For 20 crystals that contain manganese, the density and volume per atom were calculated with PBEsol, using VASP, and are collected in the table that follows. The mean atomic mass requires no calculation of the kind described above, since it is fixed by the formula.

```
crystal             density (g/cm³)  volume per atom (Å³)  mean atomic mass (u)
MnPt3 (Cu3Au type)             18.3                 14.53                 160.0
MnPt2 (CdI2 type)              17.0                 14.53                 148.4
MnHg (CsCl type)               12.4                 17.13                 127.8
MnAu (CsCl type)               13.4                 15.64                 126.0
MnSn3 (Cu3Au type)              8.2                 20.71                 102.8
MnSb (zinc blende)              5.2                 27.98                  88.3
Mn3Sn2Cl (P6/mmm)               6.2                 19.45                  72.9
Mn3Sn (P6_3/mmc)                8.9                 13.23                  70.9
MnGa4 (Im-3m)                   6.6                 16.75                  66.8
MnZn (WC type)                  8.1                 12.35                  60.2
MnZn (CsCl type)                7.9                 12.66                  60.2
MnNi3 (Cu3Au type)              8.9                 10.77                  57.8
SrMn2P2 (P-3m1)                 4.9                 17.41                  51.9
Mn3Si (Fm-3m)                   7.4                 10.79                  48.2
MnS (rock salt)                 4.8                 15.14                  43.5
MnSi (P4/mmm)                   6.5                 10.60                  41.5
MnSi (zinc blende)              3.7                 18.87                  41.5
MnO (rock salt)                 5.7                 10.33                  35.5
MnO (wurtzite)                  4.4                 13.39                  35.5
MnO2 (P4_2/mnm)                 4.7                 10.31                  29.0
```

- The highest density in the table belongs to MnPt3 (18.3 g/cm³), the lowest to MnSi (zinc blende) (3.7 g/cm³).
- On the whole, crystals with a higher mean atomic mass also have a higher density.
- One exception is MnSb. Its mean atomic mass of 88.3 u exceeds the 57.8 u of MnNi3, while its density, at 5.2 g/cm³, is lower than that of MnNi3, at 8.9 g/cm³.
- One might expect MnSb, with its heavier atoms, to be the denser of the two. It is not, because each atom takes up more room: 27.98 Å³ as against 10.77 Å³ for MnNi3. As density equals mean atomic mass divided by volume per atom, this is the whole explanation.
- A second exception is found in Mn3Sn2Cl and MnZn (WC type): Mn3Sn2Cl has the higher mean atomic mass (72.9 u against 60.2 u), yet its density of 6.2 g/cm³ is lower than that of MnZn (WC type), which is 8.1 g/cm³.
- The atoms of Mn3Sn2Cl occupy 19.45 Å³ each, compared with 12.35 Å³ for those of MnZn (WC type). This difference in volume is what makes Mn3Sn2Cl less dense than MnZn (WC type), even though its atoms are heavier on average.
- For the 3 crystals that contain oxygen, the mean density amounts to 4.9 g/cm³, compared with 8.7 g/cm³ for the remainder of the table.